The table lists the distance to the site's neighbours and change in volume per atom of 7 point defects in crystals that contain hafnium, calculated with MACE-MPA-0 in MACE.

| crystal | crystal structure | defect | mean distance to neighbours (Å) | change in volume (%) |
|---|---|---|---|---|
| Zr3HfO8 | Amm2 | Y-doped, cell of 24 atoms | 2.284 | 2.87 |
| HfO2 | P4_2/nmc | La-doped, +0.5% biaxial strain in the (001) plane, cell of 24 atoms | 2.345 | 3.79 |
| Zr2HfTiO8 | C222 | 25% V | 1.999 | -2.62 |
| Hf5CN4 | Immm | 25% Cl | 3.108 | 35.54 |
| Zr2Hf2CN3 | R3m | 16.7% O | 2.363 | 0.33 |
| HfTi2N3 | I4/mmm | V-doped, cell of 30 atoms | 2.143 | -2.52 |
| HfFe2 | cubic Laves | 12.5% Ta | 2.907 | -0.75 |

The change in volume per atom is largest for Hf5CN4 with 25% Cl (35.54 %) and smallest for Zr2HfTiO8 with 25% V (-2.62 %). Crystals with a larger change in volume per atom tend to have a larger distance to the site's neighbours as well. The trend does not hold for Y-doped Zr3HfO8 and HfFe2 with 12.5% Ta. Although the change in volume per atom of Y-doped Zr3HfO8 is larger (2.87 % compared with -0.75 %), its distance to the site's neighbours is smaller, at 2.284 Å against 2.907 Å.